### Defect formation energy and outward shift of the neighbours in point defects in crystals that contain selenium

For 7 point defects in crystals that contain selenium I computed the defect formation energy and outward shift of the neighbours using PBE+D3(BJ) as implemented in GPAW. The values are collected below.

```
crystal   crystal structure                                             defect  defect formation energy (eV)  mean outward shift of neighbours (Å)
TiSn3Se8              P-3m1         Sn vacancy (site 2 of 2), cell of 35 atoms                          3.02                                -0.317
GaSe               P6_3/mmc                       Se vacancy, cell of 31 atoms                          2.90                                -0.206
MoSeS                 P-6m2                       Se vacancy, cell of 23 atoms                          2.86                                -0.049
YGaSe3                 P3m1        Se vacancy (next to 3 Ga), cell of 34 atoms                          3.00                                -0.035
In4Se3S                P3m1   S-on-Se antisite (site 3 of 3), cell of 32 atoms                         -0.25                                -0.033
Ga2TeSe                P3m1  Ga-on-Te antisite (site 1 of 2), cell of 32 atoms                          2.06                                 0.030
Ga4Se3S                P3m1                 Se-on-S antisite, cell of 32 atoms                          0.27                                 0.037
```

The outward shift of the neighbours ranges from -0.317 Å for the Sn vacancy in TiSn3Se8 to 0.037 Å for the Se-on-S antisite in Ga4Se3S. Where the outward shift of the neighbours is larger, the defect formation energy tends to be lower, with some exceptions.

An exception I find is the Se vacancy in YGaSe3, whose outward shift of the neighbours (-0.035 Å) is larger than that of the Se vacancy in GaSe (-0.206 Å) while its defect formation energy (3.00 eV) is higher than that of the Se vacancy in GaSe (2.90 eV). For the 3 entries that contain sulfur, the mean outward shift of the neighbours comes to -0.015 Å, compared with -0.132 Å for all others. For the defect energies I assume neutral defects and atoms exchanged with the pure elements.